# Bulk modulus, maximum zone-centre phonon frequency without LO shift, mean nearest-neighbour distance and Fermi velocity of crystals of three elements

The following values of the bulk modulus, maximum zone-centre phonon frequency without LO shift, mean nearest-neighbour distance and Fermi velocity refer to 6 crystals of three elements and were obtained from PBE calculations performed with SIESTA.

```
crystal     structure  bulk modulus (GPa)  max. phonon at Γ, no LO shift (cm⁻¹)  mean nearest-neighbour distance (Å)  mean Fermi velocity (×10⁵ m/s)
InNiAu2          Pmmm              142.43                                   181                               2.8731                           4.777
ReMoP2          P-3m1              227.80                                   439                               2.4521                           5.121
ZnAlAu   half-Heusler               92.52                                   222                               2.6320                          12.028
CdGeN2           P3m1              111.81                                   766                               1.9618                           1.787
ScCrMo2          P2/m              177.95                                   282                               2.6769                           3.389
TiNbSi2         P-6m2              147.86                                   410                               2.6828                           5.647
```

Of all entries, the maximum zone-centre phonon frequency without LO shift is highest for CdGeN2 and lowest for InNiAu2, the values being 766 cm⁻¹ and 181 cm⁻¹ respectively. In general, a larger mean nearest-neighbour distance goes together with a lower maximum zone-centre phonon frequency without LO shift in this set, although the relation is not strict. TiNbSi2 and ZnAlAu illustrate that the relation is not strict: TiNbSi2 has the larger mean nearest-neighbour distance of the two (2.6828 Å against 2.6320 Å), yet the higher maximum zone-centre phonon frequency without LO shift (410 cm⁻¹ against 222 cm⁻¹).